Calculations with PW91, run in FLEUR MaX-R8.1, gave the effective electron mass, effective hole mass and band gap of 15 crystals of four elements, which are listed in the table. Structural relaxation had been carried out earlier with PBEsol, and the relaxed structures were used as given. The mean atomic mass was taken from the chemical formula and was not calculated.

| crystal | mean atomic mass (u) | electron mass (mₑ) | hole mass (mₑ) | band gap (eV) |
|---|---|---|---|---|
| Cd4TeSeS2 (I-42m) | 90 | 0.079 | 0.197 | 0.665 |
| Al2InSbP2 (P3m1) | 59 | 0.116 | 0.224 | 0.532 |
| NaLiZn3Te4 (P-43m) | 82 | 0.117 | 0.256 | 1.323 |
| KCuAgI3 (Pmm2) | 99 | 0.213 | 0.740 | 1.613 |
| LuAl2BiO6 (Fm-3m) | 53 | 0.251 | 0.905 | 2.510 |
| Mg2ZnCdO4 (P4mm) | 36 | 0.255 | 0.669 | 0.721 |
| TaAlPb2O6 (Fm-3m) | 72 | 0.272 | 0.449 | 2.752 |
| RbKSn2O3 (R-3m) | 59 | 0.286 | 0.213 | 1.116 |
| Al2GaBN4 (Pm) | 24 | 0.347 | 0.691 | 3.738 |
| NaMgHBr2 (Pmmm) | 42 | 0.375 | 1.207 | 3.704 |
| Na2NbBiO6 (R-3) | 44 | 0.520 | 3.937 | 1.141 |
| KPb2PCl2 (P-6m2) | 93 | 0.574 | 0.615 | 0.323 |
| LuTa2AlO8 (Immm) | 58 | 0.985 | 1.313 | 2.610 |
| KScTi2O6 (I-42m) | 28 | 1.288 | 1.122 | 2.071 |
| LaLuAl2O6 (R32) | 46 | 1.783 | 0.940 | 4.939 |

In this set, the effective electron mass was largest for LaLuAl2O6, with 1.783 mₑ, and smallest for Cd4TeSeS2, with 0.079 mₑ. A larger effective electron mass tended to go with a larger effective hole mass in this set. Against this tendency, RbKSn2O3 had a larger effective electron mass than KCuAgI3 (0.286 mₑ against 0.213 mₑ) but an effective hole mass that was smaller (0.213 mₑ against 0.740 mₑ). Averaged over the 3 crystals that contain lutetium, the effective electron mass was 1.006 mₑ. For the other crystals, the mean was 0.370 mₑ.